Calculations with HISS in the unnamed code have given us the gap between filled and empty levels, change in volume per atom and distance to the site's neighbours of 6 magnesium-doped crystals, which are set out in the table below.

| crystal | crystal structure | defect | gap between filled and empty levels (eV) | change in volume (%) | mean distance to neighbours (Å) |
|---|---|---|---|---|---|
| SrTiO3 | I4/mcm | Mg-doped, cell of 40 atoms | 4.359 | −1.62 | 2.687 |
| BaSi2 | Pnma | Mg-doped, cell of 24 atoms | 0.923 | 0.76 | 2.667 |
| Cd5HgSe5S | R3 | Mg-doped, cell of 24 atoms | 1.848 | −0.72 | 2.559 |
| Zn3Cd2Se4S | R3m | Mg-doped, cell of 40 atoms | 2.344 | −0.51 | 2.481 |
| CaWO4 | I4_1/a | Mg-doped, cell of 24 atoms | 6.409 | −4.25 | 2.348 |
| Ba2CuO2F | R-3m | Mg-doped, cell of 42 atoms | 0.710 | 0.76 | 1.865 |

Taking the mean change in volume per atom separately, we obtain −1.70 % for the 3 crystals that contain oxygen and −0.16 % for all others. There is a general tendency for the gap between filled and empty levels to be smaller where the change in volume per atom is larger, even if not every crystal follows it. Against this trend, Mg-doped Zn3Cd2Se4S combines a larger change in volume per atom than Mg-doped Cd5HgSe5S (−0.51 % versus −0.72 %) with a gap between filled and empty levels that is larger (2.344 eV versus 1.848 eV).